### Crystals of three elements: minimum optical phonon frequency, shear modulus, elastic constant C11 and bulk modulus

This exercise uses 10 crystals of three elements. Their minimum optical phonon frequency, shear modulus, elastic constant C11 and bulk modulus come from calculations with vdW-DF-C09 in SIESTA 5.4.2.

```
crystal,structure,min. optical phonon at Γ (cm⁻¹),shear modulus (GPa),C11 (GPa),bulk modulus (GPa)
NbSn3S8,P-3m1,-72,23.5,120.7,42.8
ReSnS4,P-6m2,39,24.2,156.3,62.2
SrGa2P2,P6_3/mmc,42,45.4,126.0,64.4
AlPSe4,I-4,64,16.7,48.2,29.6
In4CuAg,I422,68,25.3,109.7,69.5
Sr3SiO,Pm-3m,73,43.9,117.8,54.9
MgAlAg2,Heusler,104,37.6,111.8,91.9
MgCdAg2,Heusler,105,29.2,96.7,85.9
NiRuBi2,P-3m1,110,42.8,149.2,114.1
NiH2O2,P-3m1,332,49.7,189.9,86.8
```

NiH2O2 has the highest minimum optical phonon frequency in the table, 332 cm⁻¹. The lowest minimum optical phonon frequency belongs to NbSn3S8, with -72 cm⁻¹. Sort the crystals by bulk modulus. The minimum optical phonon frequency then mostly grows as well. So a higher bulk modulus tends to mean a higher minimum optical phonon frequency. ReSnS4 has a higher bulk modulus than AlPSe4 (62.2 GPa against 29.6 GPa). Yet its minimum optical phonon frequency is lower: 39 cm⁻¹ against 64 cm⁻¹. The bulk modulus of MgCdAg2 is 85.9 GPa, close to the 86.8 GPa of NiH2O2. The minimum optical phonon frequency, however, is 105 cm⁻¹ for MgCdAg2 and 332 cm⁻¹ for NiH2O2.

Some entries in the table carry a minus sign. These are imaginary frequencies, written as negative numbers. We conclude that the structure is not stable in this form.